Below are the volume per atom and density of 18 crystals that contain rubidium. They were calculated, not measured. The method was PBE, and the program was VASP 6.6.1. Unlike the other columns, the mean atomic mass is fixed by the formula.

| crystal | volume per atom (Å³) | density (g/cm³) | mean atomic mass (u) |
|---|---|---|---|
| RbZn (zinc blende) | 70.8 | 1.8 | 75.4 |
| Rb2Ag (P4/mmm) | 63.1 | 2.4 | 92.9 |
| Rb2Ag3 (P6/mmm) | 51.9 | 3.2 | 98.9 |
| Rb3N (P-6m2) | 51.8 | 2.2 | 67.6 |
| Rb3LuBe2 (P-4m2) | 41.6 | 3.0 | 74.9 |
| RbY2 (P6/mmm) | 41.2 | 3.5 | 87.8 |
| RbBr2 (P4/mmm) | 39.9 | 3.4 | 81.8 |
| RbIn (Fd-3m) | 37.5 | 4.4 | 100.1 |
| RbBi3 (P6/mmm) | 35.1 | 8.4 | 178.1 |
| RbAgBr2 (R-3m) | 32.3 | 4.5 | 88.3 |
| RbHoBr4 (P6/mmm) | 32.2 | 4.9 | 95.0 |
| RbAu2 (P6/mmm) | 32.1 | 8.3 | 159.8 |
| RbCl (CsCl type) | 32.0 | 3.1 | 60.5 |
| RbGe2Sb3 (P6_3/mmc) | 29.9 | 5.5 | 99.3 |
| RbRe (CsCl type) | 26.1 | 8.6 | 135.8 |
| RbAl4Cl (P-6m2) | 24.4 | 2.6 | 38.1 |
| Rb2ZrH4 (Cmmm) | 21.8 | 2.9 | 38.0 |
| RbH3 (Cmmm) | 17.1 | 2.2 | 22.1 |

The table shows a tendency. A higher mean atomic mass usually comes with a higher density. Compare RbZn with Rb2ZrH4. RbZn has the higher mean atomic mass of the two, 75.4 u against 38.0 u. Its density is still lower, 1.8 g/cm³ against 2.9 g/cm³. This pair is an exception. The volume per atom of RbZn is 70.8 Å³. For Rb2ZrH4 it is 21.8 Å³. This difference outweighs the heavier atoms of RbZn. As a result, RbZn is less dense than Rb2ZrH4. No crystal in the table exceeds the density of RbRe, which is 8.6 g/cm³. None falls below that of RbZn, which is 1.8 g/cm³.

With PBE, volumes are usually slightly overestimated. This makes densities slightly too low.